I computed the elastic constant C13, shear modulus and maximum zone-centre phonon frequency without LO shift for 13 crystals of space group P6_3/mmc with PET-OMat-S, using UPET 0.3.1, and collect the results in the following table.

```
crystal	C13 (GPa)	shear modulus (GPa)	max. phonon at Γ, no LO shift (cm⁻¹)
RbTaBr3	-4	7.3	189
AlInTe3	27	6.2	289
Si	37	63.4	506
TiIn3C3	57	29.4	683
MnAl2Si	58	56.9	382
Ni2Sn	72	39.4	252
Nb2SnC	119	84.0	601
NiIrSi	157	85.3	381
Nb2AlN	161	79.4	608
Nb2Co3Ru	163	86.5	343
NbMoN2	175	224.5	633
TaMoN2	180	240.8	655
VWN2	183	252.0	666
```

Among these crystals, the shear modulus of VWN2 is highest, at 252.0 GPa, while that of AlInTe3 is lowest, at 6.2 GPa. Crystals with a higher elastic constant C13 mostly have a higher shear modulus as well. I note an exception in Ni2Sn and Si: Ni2Sn has the higher elastic constant C13 (72 GPa, against 37 GPa for Si), while its shear modulus of 39.4 GPa is lower than the 63.4 GPa of Si. The 4 crystals that contain nitrogen have a mean shear modulus of 199.2 GPa. For the others the mean is 50.9 GPa.